**The calculated density of states near the Fermi level, mean nearest-neighbour distance and layer spacing of a set of sheets that contain vanadium**

Here are 8 sheets that contain vanadium, each with its density of states near the Fermi level, mean nearest-neighbour distance and layer spacing as calculated using PBE+D3(BJ) in VASP 6.6.1.

| crystal | DOS within 0.2 eV of the Fermi level (states/eV per atom) | mean nearest-neighbour distance (Å) | layer spacing (Å) |
|---|---|---|---|
| TaVTe4 | 0.53 | 2.72 | 6.57 |
| TiVMo2Te8 | 0.52 | 2.71 | 13.02 |
| VTeSe | 0.55 | 2.55 | 6.27 |
| VInSe4 | 0.50 | 2.51 | 5.75 |
| ZrVSe2S2 | 0.48 | 2.46 | 5.81 |
| VBrClO | 0.35 | 2.13 | 6.18 |
| VBiC2 | 0.51 | 2.10 | 11.84 |
| VMn3O8 | 0.29 | 1.92 | 4.60 |

- Of all the crystals here, TiVMo2Te8 has the largest layer spacing, at 13.02 Å, and VMn3O8 the smallest layer spacing, at 4.60 Å.
- A higher density of states near the Fermi level tends to go with a larger layer spacing in this table.
- The trend is not without exceptions. The density of states near the Fermi level of VTeSe is higher than that of TiVMo2Te8, 0.55 states/eV per atom compared with 0.52 states/eV per atom, but the layer spacing of VTeSe is smaller: 6.27 Å against 13.02 Å.